## Density and volume per atom of crystals of space group Amm2

The table below lists the density and volume per atom of 13 crystals of space group Amm2, all calculated with LDA in SIESTA.

| crystal | density (g/cm³) | volume per atom (Å³) |
|---|---|---|
| TaW2CN2 | 15.945 | 10.2 |
| ZrHf2NbO8 | 8.809 | 10.5 |
| Ta2NbCN2 | 12.158 | 11.3 |
| Hf3Co2RuB3 | 12.498 | 11.6 |
| IrWO5 | 8.515 | 12.7 |
| MoPN3 | 4.268 | 13.1 |
| CuPt | 15.668 | 13.7 |
| Zr3TiN2 | 6.640 | 14.6 |
| Al12CuRu | 3.783 | 15.3 |
| TaNb5P6 | 7.488 | 15.4 |
| Al2GaInP4 | 3.541 | 21.2 |
| SrScSi2Sn2 | 5.295 | 22.3 |
| HgSn2PbTe3Se | 7.941 | 28.9 |

By and large, the higher the density, the smaller the volume per atom. HgSn2PbTe3Se and MoPN3 go against this tendency. HgSn2PbTe3Se has the higher density (7.941 g/cm³ against 4.268 g/cm³), yet its volume per atom is larger than that of MoPN3: 28.9 Å³ compared with 13.1 Å³. More space per atom would normally mean lower density, but HgSn2PbTe3Se is denser than MoPN3 because its atoms are heavier on average, at 138.4 u against 33.8 u. Among the 3 crystals that contain phosphorus, the mean density is 5.099 g/cm³. For all the others it is 9.725 g/cm³. Looking at density alone, TaW2CN2 leads with 15.945 g/cm³, and Al2GaInP4 trails with 3.541 g/cm³. As a rule, LDA gives volumes a little smaller than measured, and densities correspondingly a little too high.